This page collects calculated band gaps for 10 crystals of space group I-42d. The calculations used PBEsol in GPAW 26.7.0. Structure relaxation was done separately, with r2SCAN. The column for mean atomic mass comes from the formula alone.

| crystal | mean atomic mass (u) | band gap (eV) |
|---|---|---|
| BeSiN2 | 16 | 3.4 |
| GaAlP2 | 40 | 1.5 |
| LiAlSe2 | 48 | 3.0 |
| BeGeAs2 | 58 | 0.7 |
| CuInS2 | 61 | 0.0 |
| SiGe2Sn | 73 | 0.3 |
| ZnSnAs2 | 83 | 0.0 |
| SiGe2Pb | 95 | 0.0 |
| GeSn3 | 107 | 0.0 |
| GaAgTe2 | 108 | 0.2 |

Crystals with a higher mean atomic mass mostly have a smaller band gap. GaAgTe2 and CuInS2 go against this tendency. GaAgTe2 has the higher mean atomic mass (108 u against 61 u), but its band gap is larger (0.2 eV against 0.0 eV).